For this exercise I calculated the mean nearest-neighbour distance and density of 10 crystals of space group Fmmm with PBEsol, running SIESTA, and collected the results in the table below. Only the mean atomic mass is not a calculated result here. The formula determines it.

```json
[
  {"crystal": "Cd2SnPb5Te6Se2", "mean nearest-neighbour distance (Å)": 3.068, "mean atomic mass (u)": 144, "density (g/cm³)": 7.79},
  {"crystal": "Al2Ge3", "mean nearest-neighbour distance (Å)": 2.826, "mean atomic mass (u)": 54, "density (g/cm³)": 5.11},
  {"crystal": "TaW6", "mean nearest-neighbour distance (Å)": 2.730, "mean atomic mass (u)": 183, "density (g/cm³)": 19.02},
  {"crystal": "TiW6", "mean nearest-neighbour distance (Å)": 2.728, "mean atomic mass (u)": 164, "density (g/cm³)": 17.29},
  {"crystal": "Nb3Al7Ru2", "mean nearest-neighbour distance (Å)": 2.724, "mean atomic mass (u)": 56, "density (g/cm³)": 6.03},
  {"crystal": "ScCoSn", "mean nearest-neighbour distance (Å)": 2.653, "mean atomic mass (u)": 74, "density (g/cm³)": 7.15},
  {"crystal": "SiSn", "mean nearest-neighbour distance (Å)": 2.528, "mean atomic mass (u)": 73, "density (g/cm³)": 4.25},
  {"crystal": "CaCu2Si2", "mean nearest-neighbour distance (Å)": 2.510, "mean atomic mass (u)": 45, "density (g/cm³)": 4.67},
  {"crystal": "ScCoSi", "mean nearest-neighbour distance (Å)": 2.460, "mean atomic mass (u)": 44, "density (g/cm³)": 5.16},
  {"crystal": "In2H2ClF3", "mean nearest-neighbour distance (Å)": 2.045, "mean atomic mass (u)": 41, "density (g/cm³)": 3.67}
]
```

As a rule, where the mean atomic mass is higher, the mean nearest-neighbour distance is larger too. Among the exceptions I count ScCoSn and Al2Ge3. Here the crystal with the higher mean atomic mass, ScCoSn (74 u against 54 u), has the smaller mean nearest-neighbour distance (2.653 Å against 2.826 Å). Of all entries, Cd2SnPb5Te6Se2 has the largest mean nearest-neighbour distance, at 3.068 Å, and In2H2ClF3 the smallest, at 2.045 Å.